### Table of Drude plasma energy and Fermi velocity for crystals that contain palladium

In the unnamed code, we ran r2SCAN calculations on 14 crystals that contain palladium. The table holds the resulting Drude plasma energy and Fermi velocity.

```
crystal,structure,Drude plasma energy (eV),mean Fermi velocity (×10⁵ m/s)
LuPd2Sn,Heusler,4.89,6.1
PdPt,R-3m,7.66,3.5
TiPd2,Immm,4.38,4.1
Au2Pd,I4/mmm,6.64,9.8
CuPd,R-3m,6.72,6.5
TaPd,P4/nmm,4.94,4.8
ScPd2Sn,Heusler,4.52,5.3
AlCuPd2,I4/mmm,7.14,10.3
TaPd2,Immm,5.49,5.4
AgPd,R-3m,6.43,6.8
AuPd,R-3m,6.01,5.2
Pd2Mo,Immm,5.63,4.8
Pd3Pt,Cu3Au type,7.07,2.7
TiPd2Sn,Heusler,3.78,3.7
```

In this table, the Drude plasma energy and the Fermi velocity show no clear relation. Look at the series CuPd 6.5 ×10⁵ m/s, AgPd 6.8 ×10⁵ m/s, AuPd 5.2 ×10⁵ m/s. One element goes down its group, and the Fermi velocity does not change in one direction only.